Results for crystals of four elements: density and volume per atom

Using GPAW 26.7.0 with PBE, we calculated the density and volume per atom of 8 crystals of four elements. The table summarizes the values. The mean atomic mass is taken from the formula of each crystal and was not calculated.

```json
[
  {"crystal": "Si8Ge2SnC", "structure": "Cm", "density (g/cm³)": 3.4, "mean atomic mass (u)": 41.7, "volume per atom (Å³)": 20.1},
  {"crystal": "SiGeN2O", "structure": "P2_1", "density (g/cm³)": 3.6, "mean atomic mass (u)": 28.9, "volume per atom (Å³)": 13.3},
  {"crystal": "KScNb2O6", "structure": "P4/mmm", "density (g/cm³)": 4.8, "mean atomic mass (u)": 36.6, "volume per atom (Å³)": 12.7},
  {"crystal": "GaInSbP", "structure": "Pmm2", "density (g/cm³)": 5.0, "mean atomic mass (u)": 84.3, "volume per atom (Å³)": 28.1},
  {"crystal": "TiW2SnS8", "structure": "C2/m", "density (g/cm³)": 5.2, "mean atomic mass (u)": 65.9, "volume per atom (Å³)": 21.2},
  {"crystal": "Ge2SnTe2Se", "structure": "P3m1", "density (g/cm³)": 5.9, "mean atomic mass (u)": 99.7, "volume per atom (Å³)": 28.2},
  {"crystal": "ScTi4TaGa8", "structure": "C2/m", "density (g/cm³)": 6.9, "mean atomic mass (u)": 69.7, "volume per atom (Å³)": 16.7},
  {"crystal": "SrHfNi2Sb2", "structure": "R3m", "density (g/cm³)": 7.7, "mean atomic mass (u)": 104.5, "volume per atom (Å³)": 22.5}
]
```

The mean atomic mass and the volume per atom mostly move in the same direction. A crystal with a higher mean atomic mass usually also has a larger volume per atom. Compare KScNb2O6 and SiGeN2O: the mean atomic mass is higher for KScNb2O6 (36.6 u as opposed to 28.9 u), yet the volume per atom of KScNb2O6 is smaller, at 12.7 Å³ against 13.3 Å³. At the upper end of the volume per atom values is Ge2SnTe2Se, with 28.2 Å³. At the lower end is KScNb2O6, with 12.7 Å³.